Calculations with MACE-MPA-0, run in MACE, provide the defect formation energy and maximum shift of a host atom of the 20 nitrogen vacancies listed below.

```
crystal     crystal structure                                               defect  defect formation energy (eV)  max. shift of a host atom (Å)
GaAl3N4                 Pm-3m  N vacancy (next to 4 Al and 2 Ga), cell of 31 atoms                          3.80                          0.659
Ga2PN                    P3m1                          N vacancy, cell of 35 atoms                          1.47                          0.560
Mg4Si3SnN8                P-4           N vacancy (next to 1 Si), cell of 31 atoms                          2.57                          0.370
Nb3Ga3N8                  P-6           N vacancy (next to 3 Ga), cell of 27 atoms                          1.13                          0.278
SiGe5N8                    Pm            N vacancy (site 6 of 8), cell of 27 atoms                          1.92                          0.172
Ga3AlN4                    Pm            N vacancy (site 1 of 4), cell of 31 atoms                          4.51                          0.167
Y2Sc2InN5                C2/m   N vacancy (next to 2 Sc and 4 Y), cell of 29 atoms                          3.12                          0.160
YSc4N5                   R-3m            N vacancy (site 2 of 3), cell of 29 atoms                          3.00                          0.152
BaCuN                    C2/c            N vacancy (site 2 of 2), cell of 35 atoms                          1.81                          0.151
Mo2AlN               P6_3/mmc                          N vacancy, cell of 31 atoms                          0.07                          0.146
AlGa5N6                  P31m            N vacancy (site 3 of 3), cell of 35 atoms                          3.97                          0.135
ZnSnN2                  P-6m2  N vacancy (next to 3 Sn and 2 Zn), cell of 31 atoms                          0.09                          0.117
Ti2CN                  P4/mmm                          N vacancy, cell of 31 atoms                          3.06                          0.113
HfWN2                   P-6m2                          N vacancy, cell of 35 atoms                          2.03                          0.100
Sr2LiCoN2            P4_2/mnm                          N vacancy, cell of 23 atoms                          2.53                          0.095
Zr2SN2               P6_3/mmc                          N vacancy, cell of 29 atoms                          3.14                          0.087
Hf4C3N                  Pm-3m                          N vacancy, cell of 31 atoms                          4.33                          0.074
Si3Ge3N8                  P-6           N vacancy (next to 3 Si), cell of 27 atoms                          4.49                          0.068
Al7GaN8                    Cm            N vacancy (site 8 of 8), cell of 31 atoms                          5.33                          0.066
TaN                   WC type                          N vacancy, cell of 35 atoms                          1.45                          0.022
```

Of all the entries, the N vacancy in GaAl3N4 shows the largest maximum shift of a host atom (0.659 Å) and the N vacancy in TaN the smallest (0.022 Å). The values of the defect formation energy and the maximum shift of a host atom vary independently of each other in this table, as far as can be seen. Those 6 crystals in the table that contain gallium average 0.311 Å in maximum shift of a host atom, while the others average 0.131 Å. For the N vacancy in Ga2PN the defect formation energy is 1.47 eV and for the N vacancy in TaN it is 1.45 eV, nearly the same value, but the maximum shift of a host atom is 0.560 Å for the former and 0.022 Å for the latter. Defect energies are for neutral defects, with atoms exchanged with the pure elements.